We calculated the effective electron masses of 6 crystals of space group Pm with GLLB-SC in GPAW 26.7.0. The results are collected in the table below. The structures used here are not relaxed with the same method. They were relaxed earlier with r2SCAN+rVV10. Only the mean atomic mass does not come from the calculations. It is computed from the formula.

```
crystal,electron mass (mₑ),mean atomic mass (u)
Ge4Te3S,0.19,88.2
Sn4Se3S,0.24,93.0
GeSnTeSe,0.26,99.5
Ge2Sn2Te2SeS,0.26,93.6
Sn4Te2SeS,0.25,105.1
Ge3SnTeSe3,0.47,87.6
```

There is no clear trend linking the effective electron mass to the mean atomic mass in this set of crystals.